## Maximum gap near the Fermi level and maximum atomic spin moment in point defects in crystals that contain tin from calculations

Here, 12 point defects in crystals that contain tin are listed with their maximum gap near the Fermi level and maximum atomic spin moment. Each value was computed with revTPSS in VASP 6.6.1. The atomic positions and cells were relaxed with r2SCAN beforehand.

```
crystal,crystal structure,defect,max. gap near the Fermi level (eV),max. spin moment of an atom (μB)
Ti2SnPb3O9,P4mm,"H interstitial, cell of 31 atoms",0.20,0.23
SiGe2Sn3N8,Pm,12.5% C,0.29,0.38
ZnSnP2,I-42d,"Nb-doped, cell of 32 atoms",0.42,0.72
MgZnSn4O10,Amm2,5% N,1.06,0.53
Si3Ge2SnN8,Pm,"Ge vacancy (site 2 of 2), cell of 27 atoms",1.24,0.89
GeSnO4,I-4m2,"In-doped, cell of 30 atoms",1.40,0.14
SnSiO4,P2_1,"Bi-doped, cell of 24 atoms",1.92,0.18
Mg4SiSnO8,F-43m,"Mg vacancy, cell of 27 atoms",2.48,0.41
Mg2SiSnO6,R3,"Sb-doped, cell of 40 atoms",2.63,0.22
SrSnO3,R-3,"In-doped, cell of 30 atoms",2.77,0.14
CaSnO3,R-3,25% Ga,3.33,0.15
SnSe2O6,Pa-3,"Al-doped, cell of 36 atoms",3.36,0.09
```

The largest maximum atomic spin moment in the table belongs to the Ge vacancy in Si3Ge2SnN8 (0.89 μB). The smallest maximum atomic spin moment belongs to Al-doped SnSe2O6 (0.09 μB). The columns for maximum gap near the Fermi level and maximum atomic spin moment show a trend. The maximum atomic spin moment mostly decreases as the maximum gap near the Fermi level increases. One exception can be seen when the Ge vacancy in Si3Ge2SnN8 is compared with the H interstitial in Ti2SnPb3O9. The Ge vacancy in Si3Ge2SnN8 has the larger maximum gap near the Fermi level, 1.24 eV against 0.20 eV. But its maximum atomic spin moment is larger, 0.89 μB against 0.23 μB. Sb-doped Mg2SiSnO6 and In-doped GeSnO4 are another exception. Sb-doped Mg2SiSnO6 has the larger maximum gap near the Fermi level, with 2.63 eV against 1.40 eV. Still, its maximum atomic spin moment of 0.22 μB is larger than the 0.14 μB of In-doped GeSnO4. Of the crystals in the table, 9 contain oxygen. Their mean maximum atomic spin moment is 0.23 μB. The mean maximum atomic spin moment of all others is 0.66 μB.